## Elastic constant C12, lattice parameter a and elastic constant C33 of crystals of space group P4mm that contain germanium

I ran PET-OMAD-S calculations in UPET 0.3.1 for 8 crystals of space group P4mm that contain germanium. The table gives their elastic constant C12, lattice parameter a and elastic constant C33.

| crystal | C12 (GPa) | a (Å) | C33 (GPa) |
|---|---|---|---|
| Zr2Ge2SeS | 90 | 3.640 | 195.6 |
| KNaAl2Ge2 | 20 | 4.196 | 21.4 |
| W3MoSi5Ge3 | 119 | 3.239 | 450.2 |
| ZrTaV2Ge2 | 196 | 3.623 | 315.9 |
| HfTaV2Ge2 | 201 | 3.613 | 329.6 |
| TiTaV2Ge2 | 202 | 3.556 | 328.0 |
| Ti2Ge2SeS | 94 | 3.530 | 202.2 |
| Hf2Ge2SeS | 97 | 3.627 | 212.5 |

W3MoSi5Ge3 has the highest elastic constant C33 in the table, at 450.2 GPa. KNaAl2Ge2 has the lowest, at 21.4 GPa. Crystals with a higher elastic constant C33 mostly have a higher elastic constant C12 as well. It is a tendency, not a strict rule. W3MoSi5Ge3 and TiTaV2Ge2 go against this. W3MoSi5Ge3 has the higher elastic constant C33, 450.2 GPa against 328.0 GPa. Yet its elastic constant C12 is lower, 119 GPa against 202 GPa.